The change in volume per atom and distance to the site's neighbours of 10 point defects in crystals that contain gallium were obtained from PBEsol calculations run in GPAW 26.7.0, and the results are tabulated here.

| crystal | crystal structure | defect | change in volume (%) | mean distance to neighbours (Å) |
|---|---|---|---|---|
| AlGa3S6 | R3 | Sn-doped, cell of 30 atoms | 2.556 | 2.627 |
| GaInSbAs | Pmm2 | 12.5% Zn, −2.4% biaxial strain in the (100) plane | -0.398 | 2.521 |
| GaInAs2 | P-4m2 | 12.5% Sn | 0.957 | 2.632 |
| Ga2CS | Cm | Zn-doped, +3.6% biaxial strain in the (10-10) plane, cell of 32 atoms | -0.536 | 2.079 |
| AlGa2InAs4 | P3m1 | 25% Sn | 3.878 | 2.687 |
| Ga4InAs5 | I-4 | 25% Be | -6.083 | 2.252 |
| GaInS3 | R32 | Se-doped, cell of 30 atoms | 0.874 | 2.646 |
| GaIn2As3 | P3m1 | 16.7% Ge | 0.219 | 2.520 |
| Ga4InSb5 | Cm | 12.5% Zn | -0.963 | 2.601 |
| Ga4In2SbAs5 | Cm | 25% Mg | -1.101 | 2.571 |

Where the change in volume per atom was larger, the distance to the site's neighbours was usually larger too. One counterexample was GaIn2As3 with 16.7% Ge, whose change in volume per atom of 0.219 % was larger than that of Ga4InSb5 with 12.5% Zn, at -0.963 %. Its distance to the site's neighbours, 2.520 Å, was nevertheless smaller than the 2.601 Å found for Ga4InSb5 with 12.5% Zn. The distance to the site's neighbours ranged from 2.079 Å for Zn-doped Ga2CS to 2.687 Å for AlGa2InAs4 with 25% Sn.